Each row of the table belongs to one of 10 films that contain magnesium and gives ionisation energy, surface energy, band gap and mean nearest-neighbour distance, calculated with PBEsol in the unnamed code.

```json
[
  {"crystal": "Sr2MgB2O6(100)", "crystal structure": "C2/m", "film": "3.9 Å", "ionisation energy (eV)": 4.2, "surface energy (J/m²)": 1.1, "band gap (eV)": 2.74, "mean nearest-neighbour distance (Å)": 1.649},
  {"crystal": "MgSiO3(110)", "crystal structure": "Cmcm", "film": "5.2 Å", "ionisation energy (eV)": 6.8, "surface energy (J/m²)": 1.1, "band gap (eV)": 3.55, "mean nearest-neighbour distance (Å)": 1.759},
  {"crystal": "MgGeN2(100)", "crystal structure": "Pna2_1", "film": "8.3 Å", "ionisation energy (eV)": 4.9, "surface energy (J/m²)": 1.7, "band gap (eV)": 1.38, "mean nearest-neighbour distance (Å)": 1.851},
  {"crystal": "MgTa2O6(110)", "crystal structure": "Pmn2_1", "film": "8.9 Å", "ionisation energy (eV)": 8.3, "surface energy (J/m²)": 1.5, "band gap (eV)": 3.03, "mean nearest-neighbour distance (Å)": 1.873},
  {"crystal": "Mg3ZnO4(11-20)", "crystal structure": "R-3m", "film": "7.5 Å", "ionisation energy (eV)": 4.6, "surface energy (J/m²)": 2.1, "band gap (eV)": 1.36, "mean nearest-neighbour distance (Å)": 2.033},
  {"crystal": "Li2MgZrO4(100)", "crystal structure": "I-4m2", "film": "8.4 Å", "ionisation energy (eV)": 5.4, "surface energy (J/m²)": 0.9, "band gap (eV)": 3.84, "mean nearest-neighbour distance (Å)": 2.040},
  {"crystal": "Mg2SnS3(10-10)", "crystal structure": "P-3m1", "film": "13.1 Å", "ionisation energy (eV)": 4.1, "surface energy (J/m²)": 0.8, "band gap (eV)": 0.89, "mean nearest-neighbour distance (Å)": 2.500},
  {"crystal": "Mg3P2(11-20)", "crystal structure": "P-3m1", "film": "8.3 Å", "ionisation energy (eV)": 4.4, "surface energy (J/m²)": 0.9, "band gap (eV)": 0.91, "mean nearest-neighbour distance (Å)": 2.544},
  {"crystal": "Mg2Ge(110)", "crystal structure": "antifluorite", "film": "9.0 Å", "ionisation energy (eV)": 3.8, "surface energy (J/m²)": 0.8, "band gap (eV)": 0.22, "mean nearest-neighbour distance (Å)": 2.718},
  {"crystal": "Sr2MgSb2(100)", "crystal structure": "Cmc2_1", "film": "7.1 Å", "ionisation energy (eV)": 3.8, "surface energy (J/m²)": 0.8, "band gap (eV)": 0.27, "mean nearest-neighbour distance (Å)": 2.975}
]
```

- A tendency is clear: where the band gap is larger, the ionisation energy is mostly higher too.
- Compare Sr2MgB2O6(100) with Mg3ZnO4(11-20): Sr2MgB2O6(100) has the larger band gap, 2.74 eV against 1.36 eV, and still its ionisation energy (4.2 eV) is lower than that of Mg3ZnO4(11-20) (4.6 eV).
- Of the crystals in the table, Li2MgZrO4(100) has the largest band gap, 3.84 eV, and Mg2Ge(110) the smallest band gap, 0.22 eV.
- The 5 crystals that contain oxygen have a mean band gap of 2.90 eV, the others one of 0.73 eV.